Calculated Poisson's ratio, elastic constant C44 and volume per atom for crystals with the cubic perovskite structure that contain oxygen

The following 6 crystals with the cubic perovskite structure that contain oxygen were calculated with r2SCAN in the unnamed plane-wave code. The table gives their Poisson's ratio, elastic constant C44 and volume per atom.

```
crystal  Poisson's ratio  C44 (GPa)  volume per atom (Å³)
BaNbO3              0.28       85.8                13.784
NbPbO3              0.40       18.0                13.370
SrNbO3              0.30       66.7                13.167
CaNbO3              0.34       41.2                12.772
MnHgO3              0.31       86.0                10.634
CaGeO3              0.23      150.4                10.402
```

In general, a higher elastic constant C44 goes with a lower Poisson's ratio in this table. One exception is MnHgO3 compared with BaNbO3. Its elastic constant C44 of 86.0 GPa exceeds the 85.8 GPa of BaNbO3, while its Poisson's ratio of 0.31 is higher than the 0.28 of BaNbO3.

Of the crystals in the table, NbPbO3 has the highest Poisson's ratio, at 0.40, and CaGeO3 has the lowest Poisson's ratio, at 0.23. The Poisson's ratio decreases monotonically along the group series CaNbO3 0.34, SrNbO3 0.30, BaNbO3 0.28.